## Calculated minimum optical phonon frequency, density, basal-plane phonon-limited resistivity at 300 K and c-axis Drude plasma energy for crystals of space group I4/mmm

The following table gives calculated values of minimum optical phonon frequency, density, basal-plane phonon-limited resistivity at 300 K and c-axis Drude plasma energy for 6 crystals of space group I4/mmm. All calculations used r2SCAN and were run in the unnamed plane-wave code.

| crystal | min. optical phonon at Γ (cm⁻¹) | density (g/cm³) | basal-plane phonon-limited resistivity at 300 K (μΩ cm) | c-axis Drude plasma energy (eV) |
|---|---|---|---|---|
| Au3Pd | 86.2 | 17.21 | 2.6 | 7.245 |
| CuPd2 | 121.0 | 11.08 | 5.1 | 5.814 |
| PdPt3 | 104.1 | 18.94 | 13.0 | 6.195 |
| HfH2 | 1018.8 | 11.60 | 13.0 | 4.082 |
| BaRu2As2 | 76.2 | 7.56 | 25.4 | 2.316 |
| Zr2Ag | 115.6 | 7.55 | 28.0 | 4.131 |

Crystals with a higher c-axis Drude plasma energy tend to have a lower basal-plane phonon-limited resistivity at 300 K. Compare PdPt3 and CuPd2: the c-axis Drude plasma energy is 6.195 eV for PdPt3 and 5.814 eV for CuPd2, so PdPt3 has the higher c-axis Drude plasma energy. Its basal-plane phonon-limited resistivity at 300 K, however, is higher: 13.0 μΩ cm against 5.1 μΩ cm.

Split the table into the 3 crystals that contain palladium and the rest. The mean c-axis Drude plasma energy is 6.418 eV for the first group and 3.510 eV for the second. At one end of the c-axis Drude plasma energy range stands Au3Pd with 7.245 eV. At the other end stands BaRu2As2 with 2.316 eV. With c-axis Drude plasma energy values of 4.082 eV and 4.131 eV, HfH2 and Zr2Ag are almost equal in this respect. Their basal-plane phonon-limited resistivities at 300 K, 13.0 μΩ cm and 28.0 μΩ cm, differ clearly.